## Calculated minimum direct gap and effective electron mass for crystals of three elements

This report covers 12 crystals of three elements. Their minimum direct gap and effective electron mass were obtained from PBE calculations carried out with FLEUR. The crystal structures were relaxed beforehand with LDA, a different method from the one used for these values. The mean atomic mass is not a calculated property here. It is taken straight from the composition given by the formula.

| crystal | structure | minimum direct gap (eV) | mean atomic mass (u) | electron mass (mₑ) |
|---|---|---|---|---|
| CdPbTe2 | P3m1 | 1.4 | 143.7 | 0.30 |
| FeRuSe4 | P2/m | 0.9 | 78.8 | 1.35 |
| AgBiF4 | R-3m | 2.4 | 65.5 | 0.79 |
| LuYO3 | P3m1 | 4.6 | 62.4 | 0.80 |
| LuGaO3 | R3c | 3.9 | 58.5 | 0.38 |
| HfGeO4 | Cmmm | 1.8 | 52.5 | 0.36 |
| K3ICl2 | P-6m2 | 3.6 | 52.5 | 0.42 |
| YGaN2 | P3m1 | 1.3 | 46.7 | 0.16 |
| ZrGeO4 | Cmmm | 1.5 | 38.0 | 0.39 |
| YAlO3 | P3m1 | 3.4 | 32.8 | 0.39 |
| NaLi2As | Heusler | 2.0 | 27.9 | 0.29 |
| TiSiO4 | Cmmm | 1.1 | 23.3 | 0.85 |

In the effective electron mass column the two ends are FeRuSe4 and YGaN2: FeRuSe4 has the largest effective electron mass with 1.35 mₑ, and YGaN2 the smallest effective electron mass with 0.16 mₑ. For this set of crystals there is no obvious connection between the mean atomic mass and the effective electron mass.